# Results for crystals that contain magnesium: band gaps

I ran PBEsol+D3(BJ) calculations in SIESTA for 9 crystals that contain magnesium, and the table gives the resulting band gaps. All structures had been relaxed with PBEsol first, and the calculations here were done on those. The mean atomic mass was not a result of the calculations but followed from the formula.

\begin{tabular}{lrrr}
\hline
crystal & structure & mean atomic mass (u) & band gap (eV) \\
\hline
MgSnBi2O6 & P4/mmm & 65.70 & 0.27 \\
MgAl2C2 & P-3m1 & 20.46 & 1.63 \\
MgCdSn2O6 & R3 & 47.01 & 1.64 \\
Mg2SiSnN4 & I-4 & 31.43 & 2.24 \\
MgSe & wurtzite & 51.64 & 2.67 \\
MgS & rock salt & 28.18 & 2.70 \\
MgGeO3 & Pnma & 28.99 & 2.89 \\
La2MgSnO6 & P4/mmm & 51.68 & 3.00 \\
SrMgF4 & P4/mmm & 31.32 & 5.67 \\
\hline
\end{tabular}

In this table the mean atomic mass and the band gap showed no clear relation. Similar mean atomic mass did not mean similar band gap here: Mg2SiSnN4 and SrMgF4 had 31.43 u and 31.32 u, but 2.24 eV and 5.67 eV. Taking only the 4 crystals that contain tin, I got a mean band gap of 1.79 eV. The others gave a mean of 3.11 eV. In terms of band gap, SrMgF4 was at the top with 5.67 eV and MgSnBi2O6 at the bottom with 0.27 eV.